This table contains 7 point defects in crystals that contain arsenic. Their maximum shift of a host atom, defect formation energy and outward shift of the neighbours were computed with PET-OMat-S in UPET.

| crystal | crystal structure | defect | max. shift of a host atom (Å) | defect formation energy (eV) | mean outward shift of neighbours (Å) |
|---|---|---|---|---|---|
| Al2AsP | R3m | Al-on-P antisite (site 2 of 2), cell of 32 atoms | 0.202 | 3.816 | 0.171 |
| GaInAs2 | P3m1 | In-on-Ga antisite, cell of 36 atoms | 0.131 | 0.100 | 0.129 |
| AlGa5As2P4 | P3m1 | Ga-on-P antisite (site 4 of 4), cell of 36 atoms | 0.115 | 1.310 | 0.073 |
| Ti4As3 | I-43d | As-on-Ti antisite, cell of 28 atoms | 0.218 | 0.913 | 0.013 |
| Ga2AsP | P3m1 | Ga vacancy (site 5 of 6), cell of 35 atoms | 0.150 | 3.990 | -0.049 |
| In6SbAs2P3 | Cm | P-on-As antisite (site 2 of 2), cell of 24 atoms | 0.074 | 0.070 | -0.058 |
| Al4As3P | R3m | P-on-As antisite (site 1 of 3), cell of 32 atoms | 0.073 | -0.273 | -0.058 |

The largest maximum shift of a host atom in the table is found for the As-on-Ti antisite in Ti4As3 (0.218 Å), the smallest for the P-on-As antisite in Al4As3P (0.073 Å). A general tendency is observed for the maximum shift of a host atom and the defect formation energy to rise together. The tendency is not followed by the As-on-Ti antisite in Ti4As3 and the Ga vacancy in Ga2AsP. Although the maximum shift of a host atom of the As-on-Ti antisite in Ti4As3 is larger (0.218 Å against 0.150 Å), its defect formation energy is lower than that of the Ga vacancy in Ga2AsP (0.913 eV against 3.990 eV).